We calculate the maximum atomic spin moment and maximum gap near the Fermi level of 14 point defects in crystals that contain magnesium with SCAN, using VASP 6.6.1, and collect the results in the table below. The calculations start from structures relaxed with PBEsol.

```json
[
  {"crystal": "MgAlInO4", "crystal structure": "Imma", "defect": "Zn-doped, cell of 28 atoms", "max. spin moment of an atom (μB)": 0.128, "max. gap near the Fermi level (eV)": 2.84},
  {"crystal": "MgZnGe2O6", "crystal structure": "R3", "defect": "Mg vacancy, cell of 39 atoms", "max. spin moment of an atom (μB)": 0.172, "max. gap near the Fermi level (eV)": 3.52},
  {"crystal": "MgTiB2O6", "crystal structure": "R-3", "defect": "Mg-on-Ti antisite, cell of 40 atoms", "max. spin moment of an atom (μB)": 0.182, "max. gap near the Fermi level (eV)": 2.98},
  {"crystal": "Mg2SiSnN4", "crystal structure": "I-4", "defect": "Mg-on-Sn antisite, cell of 32 atoms", "max. spin moment of an atom (μB)": 0.258, "max. gap near the Fermi level (eV)": 2.34},
  {"crystal": "Mg3TeSeS", "crystal structure": "P3m1", "defect": "Sb-doped, cell of 24 atoms", "max. spin moment of an atom (μB)": 0.261, "max. gap near the Fermi level (eV)": 0.28},
  {"crystal": "Mg4TeSe3", "crystal structure": "P-43m", "defect": "Bi-doped, cell of 32 atoms", "max. spin moment of an atom (μB)": 0.287, "max. gap near the Fermi level (eV)": 1.35},
  {"crystal": "MgZnSe2", "crystal structure": "P3m1", "defect": "Zn vacancy (site 1 of 3), cell of 35 atoms", "max. spin moment of an atom (μB)": 0.299, "max. gap near the Fermi level (eV)": 1.79},
  {"crystal": "Mg3ZnO4", "crystal structure": "Pmm2", "defect": "N-doped, cell of 32 atoms", "max. spin moment of an atom (μB)": 0.317, "max. gap near the Fermi level (eV)": 1.95},
  {"crystal": "Mg2ZnO3", "crystal structure": "I4/mmm", "defect": "6.67% N, +0.75% biaxial strain in the (001) plane", "max. spin moment of an atom (μB)": 0.321, "max. gap near the Fermi level (eV)": 2.58},
  {"crystal": "Mg3B2O6", "crystal structure": "Pnnm", "defect": "25% Hg", "max. spin moment of an atom (μB)": 0.333, "max. gap near the Fermi level (eV)": 2.09},
  {"crystal": "Mg2ZnCdO4", "crystal structure": "Pm", "defect": "Mg vacancy (site 2 of 2), +0.8% biaxial strain in the (001) plane, cell of 31 atoms", "max. spin moment of an atom (μB)": 0.377, "max. gap near the Fermi level (eV)": 1.89},
  {"crystal": "MgZnO2", "crystal structure": "I-42d", "defect": "Mg vacancy, +0.75% biaxial strain in the (001) plane, cell of 31 atoms", "max. spin moment of an atom (μB)": 0.392, "max. gap near the Fermi level (eV)": 1.74},
  {"crystal": "MgO", "crystal structure": "rock salt", "defect": "F interstitial, cell of 33 atoms", "max. spin moment of an atom (μB)": 0.626, "max. gap near the Fermi level (eV)": 3.09},
  {"crystal": "MgTiO3", "crystal structure": "R-3", "defect": "Cu-doped, cell of 40 atoms", "max. spin moment of an atom (μB)": 0.673, "max. gap near the Fermi level (eV)": 2.07}
]
```

Of all crystals listed, Cu-doped MgTiO3 shows the largest maximum atomic spin moment, at 0.673 μB, while Zn-doped MgAlInO4 shows the smallest, at 0.128 μB. The maximum atomic spin moment and the maximum gap near the Fermi level show no clear relation in this table. The maximum gap near the Fermi level separates the Mg-on-Sn antisite in Mg2SiSnN4 (2.34 eV) clearly from Sb-doped Mg3TeSeS (0.28 eV), even though their values of maximum atomic spin moment are nearly equal at 0.258 μB and 0.261 μB.